Table of minimum direct gap and electron affinity for films with (110) faces

Calculations with revTPSS in VASP gave the minimum direct gap and electron affinity of 13 films with (110) faces, which are collected in the table below. The structures used here had previously been relaxed with r2SCAN.

| crystal | crystal structure | film | minimum direct gap (eV) | electron affinity (eV) |
|---|---|---|---|---|
| Li2SiO3(110) | Cmc2_1 | 14.0 Å | 4.64 | 1.186 |
| LiSi2N3(110) | Cmc2_1 | 13.8 Å | 4.09 | 1.574 |
| YScInN3(110) | I4mm | 9.4 Å | 0.94 | 2.674 |
| NaNO2(110) | Imm2 | 6.1 Å | 3.02 | 2.789 |
| Ag4WO4(110) | I4/mmm | 9.9 Å | 1.06 | 3.685 |
| MgTe2(110) | Pa-3 | 7.4 Å | 1.12 | 3.755 |
| InSb(110) | zinc blende | 9.3 Å | 0.91 | 3.787 |
| AgInTe2(110) | I-42d | 9.1 Å | 1.22 | 3.998 |
| InAs(110) | zinc blende | 10.8 Å | 0.77 | 4.102 |
| CdGeAs2(110) | I-42d | 4.2 Å | 1.06 | 4.332 |
| CdHgS2(110) | Pmn2_1 | 14.6 Å | 1.03 | 4.704 |
| TiSnS4(110) | Imma | 5.0 Å | 1.03 | 5.068 |
| TaRhO4(110) | I4_1md | 7.1 Å | 0.62 | 5.955 |

- Of the crystals in the table, Li2SiO3(110) had the largest minimum direct gap, at 4.64 eV, and TaRhO4(110) the smallest, at 0.62 eV.
- On the whole, where the minimum direct gap was larger, the electron affinity was smaller.
- One exception was AgInTe2(110), whose minimum direct gap of 1.22 eV was larger than the 0.94 eV of YScInN3(110), while its electron affinity, 3.998 eV, was larger than that of YScInN3(110), 2.674 eV.
- Averaged over the 3 crystals that contain nitrogen, the minimum direct gap was 2.68 eV, and over the remaining ones 1.35 eV.